**Point defects in crystals that contain silicon: calculated change in volume per atom and distance to the site's neighbours**

For 7 point defects in crystals that contain silicon I computed the change in volume per atom and distance to the site's neighbours with MACE-MPA-0. The calculations were carried out in MACE 0.3.16, and the table summarizes the results.

```
crystal    crystal structure                                                             defect  change in volume (%)  mean distance to neighbours (Å)
ZrSiC2                  P3m1                                         Ta-doped, cell of 32 atoms                -1.024                             2.03
Zn2SiGeP4                I-4                                          B-doped, cell of 32 atoms                -2.555                             2.05
SiGe6                     Cm                                         Al-doped, cell of 28 atoms                 0.312                             2.47
SiGe3                  P-3m1                                         As-doped, cell of 32 atoms                 0.313                             2.53
NiSi                   P2_13                                                             25% Sn                12.867                             2.60
TiSiGe                  Fdd2                                                             25% Zr                 3.564                             2.81
TiTaSi2                 Immm  Sb-doped, +1% biaxial strain in the (010) plane, cell of 32 atoms                 3.491                             2.97
```

As a rule, though not without exception, a crystal with a larger distance to the site's neighbours also has a larger change in volume per atom here. I find a departure from this tendency in Sb-doped TiTaSi2 and NiSi with 25% Sn. The distance to the site's neighbours is 2.97 Å for Sb-doped TiTaSi2 and 2.60 Å for NiSi with 25% Sn, so it is larger for Sb-doped TiTaSi2, yet the change in volume per atom of Sb-doped TiTaSi2, 3.491 %, is smaller than the 12.867 % of NiSi with 25% Sn.